This table holds the band gap and maximum lasting d-shell moment of 10 crystals of four elements, calculated with PBEsol+DMFT in w2dynamics. The geometries come from an earlier relaxation with HSE06. The DMFT results are for the paramagnetic state at 600 K. The mean atomic mass in the table is not a calculated result. It follows from the formula.

```
crystal              band gap (eV)  mean atomic mass (u)  max. lasting moment of a d shell (μB)
Mn5HgSe2S4 (P3m1)              1.1                 63.46                                   4.82
SrMnWO6 (P312)                 2.4                 46.93                                   2.94
Ca2ScRuO6 (C2/m)               1.1                 32.22                                   2.35
La2TiInO6 (R-3)                1.1                 53.65                                   0.92
ZrMnIrGe (F-43m)               0.0                102.75                                   0.25
Ti4PdPt3Ge4 (P-43m)            0.8                 97.80                                   0.06
CaNbNO2 (P4mm)                 2.5                 35.80                                   0.05
Rh3IrSb4Se4 (R3)               0.8                108.66                                   0.04
Ag4WMoO8 (F-43m)               2.2                 59.95                                   0.00
TiGeP2O (Cc)                   0.9                 39.69                                   0.00
```

Set side by side, the band gaps and maximum lasting d-shell moments of these crystals show no clear pattern. Among the entries, 3 crystals contain manganese. Their mean maximum lasting d-shell moment is 2.67 μB, while the others average 0.49 μB.